Table of mean nearest-neighbour distance and minimum direct gap for 13 crystals that contain zirconium. The calculations were done in CP2K with PBE. Mean atomic mass is worked out from the formula, not computed in the runs.

```
crystal     structure  mean nearest-neighbour distance (Å)  mean atomic mass (u)  minimum direct gap (eV)
ZrHfSe4        P2_1/m                               2.7106                 97.60                      0.7
Zr2HfPb3O9       Cmmm                               2.2204                 75.10                      2.4
ZrHfS4         P2_1/m                               2.5697                 66.33                      1.2
ZrHfO4         P2_1/c                               2.0892                 55.62                      3.6
ZrCu2WO6          R-3                               1.9734                 49.81                      0.5
Zr2HfGeO8         I-4                               1.9546                 46.80                      4.2
BaCaZr2O6       Fm-3m                               2.2750                 45.59                      3.1
ZrTiGe2O6         R3m                               1.9600                 38.03                      2.7
ZrGeO4         I4_1/a                               1.8593                 37.98                      3.8
KScZr2O6        I-42m                               2.1829                 36.25                      3.1
ZrTiGe2O8       I-4m2                               1.8223                 34.36                      2.8
Zr2TiSiO8       I-4m2                               1.7988                 32.20                      3.5
Mg2ZrGeO6          R3                               1.9914                 30.85                      3.6
```

The mean nearest-neighbour distance of ZrHfSe4 is largest in the table at 2.7106 Å, while that of Zr2TiSiO8 is smallest at 1.7988 Å. In most cases the crystal with the larger mean nearest-neighbour distance also has the higher mean atomic mass. KScZr2O6 and Zr2HfGeO8 don't fit this. The mean nearest-neighbour distance of KScZr2O6 is larger (2.1829 Å vs. 1.9546 Å), but its mean atomic mass of 36.25 u is lower than the 46.80 u of Zr2HfGeO8. Mg2ZrGeO6 also goes against the trend when compared with ZrGeO4. It has the larger mean nearest-neighbour distance, 1.9914 Å to 1.8593 Å, and still its mean atomic mass of 30.85 u is lower than the 37.98 u found for ZrGeO4. One caveat: calculations of this type can't tell whether all of these crystals can be made, and some are only on paper.